Band gap, mean nearest-neighbour distance and density of crystals that contain silver

The values in the table are computed ones: the band gap, mean nearest-neighbour distance and density of 9 crystals that contain silver, from r2SCAN+D4 runs in the unnamed code. Unlike the other columns, the mean atomic mass needs no calculation. It follows from the formula.

| crystal | structure | mean atomic mass (u) | band gap (eV) | mean nearest-neighbour distance (Å) | density (g/cm³) |
|---|---|---|---|---|---|
| AgBiSe2 | R-3m | 118.7 | 0.508 | 2.8824 | 8.05 |
| InAg3 | Cu3Au type | 109.6 | 0.000 | 2.9470 | 10.06 |
| CuAg3Br4 | P-43m | 88.3 | 0.907 | 2.5340 | 5.27 |
| Ag2S | P4_32_12 | 82.6 | 0.190 | 2.5204 | 6.93 |
| CuAgAs2Se2 | Pmn2_1 | 79.9 | 0.000 | 2.4032 | 5.75 |
| GaAgO2 | P3m1 | 52.4 | 0.000 | 1.9264 | 6.62 |
| MgAg2SiS4 | Pmn2_1 | 49.5 | 2.194 | 2.2612 | 3.85 |
| Zn2AlAgSO3 | Cm | 43.2 | 1.021 | 1.9459 | 5.25 |
| AlAgSiS4 | I-4 | 41.6 | 3.354 | 2.2068 | 3.18 |

A higher mean atomic mass is usually found in the crystals with a larger mean nearest-neighbour distance, although not in every case. The tendency does not hold for AlAgSiS4 and GaAgO2. The mean nearest-neighbour distance of AlAgSiS4 is larger, 2.2068 Å compared with 1.9264 Å, but its mean atomic mass, 41.6 u, is lower than that of GaAgO2, 52.4 u. Sorted from the largest mean nearest-neighbour distance to the smallest mean nearest-neighbour distance, the list starts with InAg3 at 2.9470 Å and ends with GaAgO2 at 1.9264 Å.